### Films with (10-10) faces: ionisation energy and band gap

Values of ionisation energy and band gap for 8 films with (10-10) faces. They were calculated in GPAW 26.7.0 with HSE06@PBE. The calculations use structures relaxed beforehand with PBE.

```
crystal          crystal structure             film  ionisation energy (eV)  band gap (eV)
SiO2(10-10)                 P3_121           15.9 Å                   8.793          4.391
MgZn5O6(10-10)                P31m            4.9 Å                   7.628          3.570
AlAs(10-10)               wurtzite            3.5 Å                   6.077          3.111
AlInS3(10-10)                  R-3            3.7 Å                   7.123          2.968
SiGe(10-10)                   R-3m  4.6 Å, H-capped                   5.524          2.781
CdTe(10-10)               wurtzite            8.1 Å                   5.771          2.002
Al5GaAs6(10-10)               P31m            6.1 Å                   5.832          1.552
BaLiBi(10-10)                P-62m            7.3 Å                   3.048          0.855
```

Band gap and ionisation energy tend to rise together. Where the band gap is larger, the ionisation energy is mostly higher. Compare SiGe(10-10) with Al5GaAs6(10-10). SiGe(10-10) has the larger band gap (2.781 eV against 1.552 eV), but its ionisation energy is lower (5.524 eV against 5.832 eV).